Computed density and mean nearest-neighbour distance for crystals of three elements

Using VASP 6.6.1 at the PBEsol level, we obtained the density and mean nearest-neighbour distance of 12 crystals of three elements, as listed below. From the formula alone, the mean atomic mass is fixed, so it is not a computed result.

| crystal | density (g/cm³) | mean atomic mass (u) | mean nearest-neighbour distance (Å) |
|---|---|---|---|
| Fe3Co2Ni (Cmmm) | 8.71 | 57.3 | 2.42 |
| Hf3WO8 (Cmmm) | 9.69 | 70.6 | 2.03 |
| LiBiO3 (R32) | 7.38 | 52.8 | 2.02 |
| MgSn3O4 (Pm) | 4.87 | 55.6 | 2.04 |
| ScAlO3 (R32) | 3.96 | 24.0 | 1.96 |
| Ga2AsN (F-43m) | 5.57 | 57.1 | 2.11 |
| Hg4Te3Se (R3m) | 7.91 | 158.0 | 2.76 |
| MgCr2O4 (I4_1/amd) | 4.48 | 27.5 | 1.96 |
| Pb5Te3S2 (Fmmm) | 8.07 | 148.3 | 2.99 |
| Sr2SbH (P4/mmm) | 4.23 | 74.5 | 2.80 |
| GeSnTe2 (R-3m) | 6.54 | 111.6 | 3.01 |
| Rb6Te2Se (Immm) | 3.31 | 94.1 | 3.52 |

A higher mean atomic mass is, for most entries, accompanied by a larger mean nearest-neighbour distance. For Hg4Te3Se and Rb6Te2Se, the trend does not hold: the mean atomic mass is 158.0 u for Hg4Te3Se and 94.1 u for Rb6Te2Se, whereas the mean nearest-neighbour distance is 2.76 Å and 3.52 Å, respectively, so the mean nearest-neighbour distance of Hg4Te3Se is smaller.